# Calculated minimum direct gaps of crystals that contain yttrium

The values below are calculated, not measured. They give the minimum direct gaps of 12 crystals that contain yttrium, from PBE runs in Quantum ESPRESSO. The structures used here come from an earlier relaxation with LDA. Unlike the other columns, the mean atomic mass follows directly from the formula.

```
crystal	mean atomic mass (u)	minimum direct gap (eV)
NaYF4 (R-3m)	31	7.183
YClO (P4/nmm)	47	4.892
LaYSc2O6 (Cm)	41	3.515
YAlO3 (P3m1)	33	3.347
YScInN3 (P3m1)	48	2.033
YScGaN3 (P3m1)	41	1.757
YTaGe2O6 (Fm-3m)	51	1.455
YScAlN3 (P3m1)	34	1.431
Y3Al5N8 (Cmm2)	32	1.320
Y3In5N8 (Cmm2)	60	1.194
YCoO3 (R-3c)	39	0.457
YSc6InN8 (Pm)	37	0.235
```

No clear pattern connects the mean atomic mass with the minimum direct gap in this table. Of the crystals here, 6 contain nitrogen. For them the mean minimum direct gap is 1.328 eV, against 3.475 eV for the others. The series YScAlN3 1.431 eV, YScGaN3 1.757 eV, YScInN3 2.033 eV replaces one element by heavier members of its group. The minimum direct gap rises each time. Of all crystals here, NaYF4 has the largest minimum direct gap. Its value is 7.183 eV. The smallest minimum direct gap belongs to YSc6InN8, with 0.235 eV.